Computed substitution energy, distance to the site's neighbours and change in volume per atom of selected point defects in crystals that contain molybdenum

I calculated the substitution energy, distance to the site's neighbours and change in volume per atom for 19 point defects in crystals that contain molybdenum with PBE+D3(BJ), using VASP 6.6.1, and list the results below.

\begin{tabular}{lrrrrr}
\hline
crystal & crystal structure & defect & substitution energy (eV) & mean distance to neighbours (Å) & change in volume (\%) \\
\hline
TiMoS4 & P-6m2 & I-doped, cell of 24 atoms & 1.051 & 2.738 & 2.0 \\
W3MoTe5Se3 & Pm & P-doped, cell of 24 atoms & 0.791 & 2.454 & -0.9 \\
TaMoS4 & Pmmn & As-doped, cell of 24 atoms & 2.360 & 2.614 & -0.1 \\
Mo4TeSeS6 & Pm & Br-doped, cell of 24 atoms & 1.407 & 2.644 & 1.4 \\
WMoTeS3 & P3m1 & Sb-doped, cell of 36 atoms & 4.099 & 2.812 & 2.1 \\
MoSnS4 & P-6m2 & Sc-doped, −2\% biaxial strain in the (0001) plane, cell of 24 atoms & -3.709 & 2.512 & 1.0 \\
MoTeS & P-3m1 & Bi-doped, cell of 24 atoms & 1.048 & 2.864 & 0.3 \\
NbW2MoSe8 & P-6m2 & As-doped, cell of 36 atoms & 1.511 & 2.548 & -0.4 \\
NbMo3Se8 & Pmm2 & Cl-doped, cell of 24 atoms & 0.211 & 2.468 & -1.4 \\
W3MoTe2Se6 & P3m1 & Cl-doped, cell of 48 atoms & -0.038 & 2.501 & -0.7 \\
WMoP2Cl2 & P3m1 & Te-doped, cell of 24 atoms & 1.289 & 2.712 & 0.9 \\
Mo4TeSe5S2 & P3m1 & N-doped, cell of 36 atoms & 1.958 & 2.012 & -0.9 \\
MoSnSe4 & P-6m2 & I-doped, cell of 24 atoms & 0.522 & 2.777 & 2.2 \\
WMoSe3S & P3m1 & N-doped, cell of 24 atoms & 1.901 & 2.004 & -1.2 \\
MoS2 & P6\_3/mmc & Bi-doped, +3.6\% biaxial strain in the (0001) plane, cell of 24 atoms & 2.336 & 2.862 & 2.3 \\
MoSeS & P-3m1 & Sb-doped, −3\% biaxial strain in the (0001) plane, cell of 24 atoms & 5.771 & 2.644 & 1.7 \\
WMoSeS3 & P3m1 & Nb-doped, cell of 24 atoms & -0.362 & 2.487 & 0.5 \\
NbMoSe2S2 & P3m1 & As-doped, −0.8\% biaxial strain in the (0001) plane, cell of 24 atoms & 1.857 & 2.547 & -1.2 \\
Mo2TeSeS2 & P3m1 & I-doped, cell of 24 atoms & 0.751 & 2.755 & -0.2 \\
\hline
\end{tabular}

At the top end of change in volume per atom is Bi-doped MoS2 with 2.3 %. At the bottom end is Cl-doped NbMo3Se8 with -1.4 %. On the whole, the change in volume per atom rises with the distance to the site's neighbours, though not for every pair. The tendency does not hold for Bi-doped MoTeS and I-doped TiMoS4. Although Bi-doped MoTeS has the larger distance to the site's neighbours, 2.864 Å compared with 2.738 Å, its change in volume per atom of 0.3 % is smaller than the 2.0 % of I-doped TiMoS4. There is a further exception in my results. For I-doped Mo2TeSeS2 I obtain a distance to the site's neighbours of 2.755 Å and a change in volume per atom of -0.2 %, whereas for Sc-doped MoSnS4 the values are 2.512 Å and 1.0 %. So I-doped Mo2TeSeS2 has the larger distance to the site's neighbours, yet its change in volume per atom is smaller than that of Sc-doped MoSnS4. With distance to the site's neighbours values of 2.512 Å and 2.501 Å, Sc-doped MoSnS4 and Cl-doped W3MoTe2Se6 are almost equal in this respect, yet their change in volume per atom differs clearly: 1.0 % against -0.7 %. Averaged over the 3 crystals that contain niobium, the change in volume per atom is -1.0 %. For the rest it is 0.7 %.

The defects are neutral, and their energies are for atoms exchanged with the pure elements.